**Results for films that contain tin: ionisation energy, electron affinity and band gap**

For 11 films that contain tin, ionisation energy, electron affinity and band gap were calculated with AM05 in SIESTA and are given in the table. Before these calculations, the structures had been relaxed with PBEsol.

| crystal | crystal structure | film | ionisation energy (eV) | electron affinity (eV) | band gap (eV) |
|---|---|---|---|---|---|
| HfSnS4(010) | Pc | 18.9 Å | 5.86 | 5.380 | 0.477 |
| GeSn4Te4Se(11-20) | R3m | 6.5 Å | 4.42 | 4.037 | 0.381 |
| SnGeSiC(11-20) | P3m1 | 3.7 Å | 4.66 | 3.906 | 0.751 |
| SnSe(110) | – | 8 Å, Se at the surface | 4.47 | 3.766 | 0.700 |
| BaAg2SnSe4(010) | I222 | 7.4 Å | 5.19 | 3.718 | 1.473 |
| Ge2SnSe3(11-20) | P3m1 | 4.0 Å | 4.75 | 3.691 | 1.056 |
| SnPb2TeSe2(010) | Imm2 | 12.4 Å | 4.22 | 3.467 | 0.755 |
| SiGeSn2(11-20) | R3m | 6.4 Å, H-capped | 4.57 | 3.379 | 1.194 |
| SiSn(010) | Cm | 8.4 Å, H-capped | 4.41 | 3.367 | 1.044 |
| Si2Sn(101) | I4_1/amd | 4.0 Å, H-capped | 4.57 | 3.328 | 1.246 |
| MgSnO2(010) | P2_1/m | 7.0 Å | 4.33 | 2.631 | 1.695 |

In most pairs of crystals, the one with the larger electron affinity had the smaller band gap. BaAg2SnSe4(010) and SiSn(010) did not fit the tendency. BaAg2SnSe4(010) had the larger electron affinity, 3.718 eV against 3.367 eV, and still the larger band gap, 1.473 eV against 1.044 eV. SnSe(110) and BaAg2SnSe4(010) had nearly the same electron affinity (3.766 eV and 3.718 eV) but clearly different band gap: 0.700 eV against 1.473 eV. The electron affinity ranged from 2.631 eV for MgSnO2(010) to 5.380 eV for HfSnS4(010).